Using SIESTA 5.4.2 at the LDA level, we have calculated the effective hole mass, effective electron mass and band gap of 13 crystals that contain phosphorus. The results are collected in the table below. The crystal structures had previously been relaxed with r2SCAN. It is well established that LDA tends to underestimate band gaps relative to experiment. It should be borne in mind that such calculations cannot show whether every crystal considered here can be made, and some are purely hypothetical.

```
crystal      structure  hole mass (mₑ)  electron mass (mₑ)  band gap (eV)
Ga4In4As3P5       Amm2             0.1                0.04          0.446
Ga6As5P           P3m1             0.1                0.04          0.525
Ga6SbAs2P3          Pm             0.1                0.05          0.309
AlGa6As5P2         R3m             0.1                0.06          0.746
AlInP2             R3m             0.2                0.35          1.168
Ga5InP6           P3m1             0.3                0.17          1.054
Al4SbAs2P          R3m             0.3                0.33          0.457
AlGaInP3        P6_3mc             0.3                0.12          0.919
Si2BP            I-42d             0.3                0.31          0.305
Al3GaInP5          R3m             0.3                0.35          1.039
Si2PN3            P2_1             0.7                0.54          1.974
Ag3PS4          Pmn2_1             0.9                0.22          1.125
K3PCl6           Fm-3m             1.3                0.59          2.856
```

On the whole, the data show a positive tendency, with a larger effective electron mass mostly found alongside a larger effective hole mass. Ag3PS4 and AlInP2 run counter to this tendency. The effective hole mass of Ag3PS4 (0.9 mₑ) exceeds that of AlInP2 (0.2 mₑ), whereas the effective electron mass of Ag3PS4 (0.22 mₑ) is smaller than that of AlInP2 (0.35 mₑ).